Mean nearest-neighbour distance and surface energy of films with (100) faces from calculation

Calculations with PBEsol in the unnamed code provided the mean nearest-neighbour distance and surface energy of the 11 films with (100) faces listed here.

| crystal | crystal structure | film | mean nearest-neighbour distance (Å) | surface energy (J/m²) |
|---|---|---|---|---|
| ThPt2B2C(100) | I4/mmm | 3.8 Å | 1.87 | 2.047 |
| Li2InSbSe4(100) | I-4m2 | 11.1 Å | 2.66 | 0.209 |
| Hf2TiN3(100) | P2_1/m | 10.8 Å | 2.10 | 2.861 |
| Ta6Nb(100) | C2/m | 10.3 Å | 2.75 | 2.826 |
| Nb8Sn(100) | I4/mmm | 9.8 Å | 2.72 | 2.749 |
| Zn2GaPN4(100) | I-4 | 8.9 Å | 1.76 | 2.804 |
| Fe3Ni2Pt(100) | Pmma | 7.3 Å | 2.45 | 2.667 |
| Ni2PtRu3(100) | Pmma | 7.4 Å | 2.48 | 2.782 |
| MgF2(100) | rutile | 13.9 Å | 1.97 | 0.749 |
| RuB2(100) | Pmmn | 5.7 Å | 1.85 | 2.880 |
| ThOsSi3(100) | I4mm | 6.3 Å | 2.49 | 1.726 |

The surface energy ranges from 0.209 J/m² for Li2InSbSe4(100) to 2.880 J/m² for RuB2(100). In this table, the mean nearest-neighbour distance and the surface energy show no clear relation.